## Computed mean nearest-neighbour distance and surface energy of films with (010) faces that contain carbon

This table gives computed mean nearest-neighbour distance and surface energy for 12 films with (010) faces that contain carbon. The calculations used PBE as implemented in VASP 6.6.1.

| crystal | crystal structure | film | mean nearest-neighbour distance (Å) | surface energy (J/m²) |
|---|---|---|---|---|
| AlAuC2N4(010) | C2/m | 4.8 Å | 1.4174 | 0.18 |
| Nb3CN2(010) | Immm | 6.6 Å | 2.1379 | 1.40 |
| Ti5C2N3(010) | Immm | 4.3 Å | 2.0688 | 1.49 |
| Hf5NbC6(010) | C2/m | 4.9 Å | 2.2369 | 3.60 |
| SiC(010) | Cm | 7.0 Å | 1.7089 | 1.29 |
| Nb2WCN2(010) | Amm2 | 13.3 Å | 2.1777 | 2.94 |
| Si4GeC(010) | Cm | 7.2 Å | 2.0334 | 1.18 |
| ZrTiC2(010) | Pmmn | 4.6 Å | 2.1410 | 1.59 |
| Ta2NbC3(010) | Immm | 4.5 Å | 2.1526 | 1.64 |
| KCO2(010) | Pbam | 11.1 Å | 1.6463 | 1.38 |
| Hf2CN(010) | Pmmn | 6.9 Å | 2.2350 | 1.62 |
| TiTa2C3(010) | Immm | 8.9 Å | 2.1317 | 1.51 |

In most cases, the crystals with a higher surface energy also have a larger mean nearest-neighbour distance. An exception appears for KCO2(010) and Si4GeC(010). Their surface energies are 1.38 J/m² and 1.18 J/m², so the surface energy of KCO2(010) is higher. Their mean nearest-neighbour distances are 1.6463 Å and 2.0334 Å, so the mean nearest-neighbour distance of KCO2(010) is smaller.